### Table of band gap and ionisation energy for films with (10-10) faces

All entries in the table come from PBE calculations in Quantum ESPRESSO 7.5 and give the band gap and ionisation energy of 10 films with (10-10) faces. Crystal structures were taken from earlier PBEsol relaxations.

```
crystal             crystal structure                    film  band gap (eV)  ionisation energy (eV)
SiO2(10-10)                         –   7 Å, O at the surface            2.2                    7.37
BeO(10-10)                   wurtzite                   7.0 Å            5.6                    7.03
LiAgCl2(10-10)                   R-3m                   5.4 Å            2.6                    6.00
AlN(10-10)                          –  8 Å, Al at the surface            2.6                    5.64
CdSe(10-10)                  wurtzite                   7.5 Å            1.3                    5.64
InN(10-10)                   wurtzite                  12.3 Å            0.3                    5.13
SiC(10-10)                   wurtzite        16.0 Å, H-capped            2.5                    4.95
SiGe(10-10)                  wurtzite        16.9 Å, H-capped            0.6                    4.28
Sc2GaN3(10-10)                      –  8 Å, Sc at the surface            0.8                    4.20
Sc4Ga3Bi2N9(10-10)                  –  8 Å, Bi at the surface            0.2                    4.15
```

- The largest band gap in the table belongs to BeO(10-10) (5.6 eV), the smallest band gap to Sc4Ga3Bi2N9(10-10) (0.2 eV).
- Across the table, a larger band gap and a higher ionisation energy generally occur together.
- AlN(10-10) runs against this trend: its band gap is larger than that of SiO2(10-10) (2.6 eV against 2.2 eV), yet its ionisation energy is lower (5.64 eV against 7.37 eV).
- A further departure occurs for SiC(10-10) and CdSe(10-10): although SiC(10-10) has a larger band gap (2.5 eV versus 1.3 eV), its ionisation energy (4.95 eV) is lower than that of CdSe(10-10) (5.64 eV).
- Averaged over the 4 crystals that contain nitrogen, the band gap is 1.0 eV, against 2.5 eV for the rest.